Crystals that contain hydrogen: band gap and formation energy

For 9 crystals that contain hydrogen we tabulate the band gap and formation energy. These are computed results, obtained with PBEsol using VASP 6.6.1. The mean atomic mass in the table is not a calculated result. It follows directly from the chemical formula.

| crystal | band gap (eV) | formation energy (eV/atom) | mean atomic mass (u) |
|---|---|---|---|
| Na2LiH6 (P-62m) | 0.00 | 0.3273 | 6.6 |
| ZrH (P4_2/mmc) | 0.00 | -0.4953 | 46.1 |
| NaMnH3 (cubic perovskite) | 0.26 | 0.0510 | 16.2 |
| La4H3N3 (P2/m) | 1.10 | -1.1020 | 60.1 |
| La2YH6F3 (R-3m) | 2.11 | -1.6733 | 35.8 |
| LiV2HO6 (R3) | 2.20 | -2.0324 | 20.6 |
| H4BrN (P-43m) | 4.21 | -0.6594 | 16.3 |
| NaH3SO5 (Cc) | 5.63 | -1.4745 | 13.8 |
| KHSO4 (P2_1/c) | 5.66 | -1.6686 | 19.5 |

As a general trend, a crystal with a larger band gap tends to have a lower formation energy. Compare H4BrN with La2YH6F3. The band gap is 4.21 eV for H4BrN and 2.11 eV for La2YH6F3, so H4BrN has the larger band gap, but its formation energy is higher: -0.6594 eV/atom against -1.6733 eV/atom. Compare also NaH3SO5 with LiV2HO6. Of the two, NaH3SO5 has the larger band gap, 5.63 eV as opposed to 2.20 eV, and yet the higher formation energy, -1.4745 eV/atom as opposed to -2.0324 eV/atom. The highest formation energy in the table belongs to Na2LiH6, at 0.3273 eV/atom, and the lowest to LiV2HO6, at -2.0324 eV/atom. The 3 crystals that contain oxygen have a mean formation energy of -1.7252 eV/atom, the others a mean of -0.5919 eV/atom.